This memo covers 11 crystals that contain potassium. Their minimum direct gaps come from LDA (VWN) calculations run in FLEUR MaX-R8.1 and are given in the table that follows. The structures used here were first relaxed with PBEsol. The tabulated values were then calculated on those fixed structures. Note for newcomers: the mean atomic mass column comes from the chemical formula, not from the calculations.

```
crystal   structure  mean atomic mass (u)  minimum direct gap (eV)
K2MgH4       I4/mmm                    15                     3.55
KLiS2      P6_3/mmc                    28                     1.71
KScO2      I4_1/amd                    29                     2.53
K2NaRhF6      Fm-3m                    32                     1.87
K2PdF6        Fm-3m                    33                     2.09
KTiCuN2       P-4m2                    36                     1.29
KLiSe        P4/nmm                    42                     2.47
RbKO         P4/nmm                    47                     1.43
K3Sb       P6_3/mmc                    60                     0.37
CsKBr2        P-3m1                    83                     3.99
KTlBr2        P-3m1                   101                     2.93
```

No clear trend links minimum direct gap to mean atomic mass in this set of crystals. Of the crystals listed, CsKBr2 has the largest minimum direct gap (3.99 eV) and K3Sb has the smallest minimum direct gap (0.37 eV).